This table presents the net spin moment per atom, volume per atom and formation energy of 6 crystals of space group Cm. The values were computed with PBE using VASP 6.6.1. The mean atomic mass is obtained from the formula, not from the computational results.

| crystal | net moment per atom (μB) | volume per atom (Å³) | formation energy (eV/atom) | mean atomic mass (u) |
|---|---|---|---|---|
| ZnCuSn2O6 | 0.10 | 13.74 | -1.289 | 46 |
| Hf2TiVO8 | 0.08 | 13.41 | -3.093 | 49 |
| Al5FeNiCu3 | 0.00 | 14.26 | -0.217 | 44 |
| Fe2CoNi2 | 1.63 | 11.27 | -0.005 | 58 |
| CdCo2O3 | 1.00 | 13.36 | -0.727 | 46 |
| Fe3NiP4 | 0.18 | 11.30 | -0.363 | 44 |

The volume per atom ranges from 11.27 Å³ for Fe2CoNi2 to 14.26 Å³ for Al5FeNiCu3. As a rule, those crystals whose volume per atom is larger have a net spin moment per atom that is smaller.

Not every pair follows the trend. ZnCuSn2O6, whose volume per atom is larger than that of Hf2TiVO8 (13.74 Å³ versus 13.41 Å³), has a net spin moment per atom of 0.10 μB, which is larger than the 0.08 μB found for Hf2TiVO8. A mean volume per atom of 12.28 Å³ is found for the 3 entries that contain iron, against 13.50 Å³ for the rest of the table.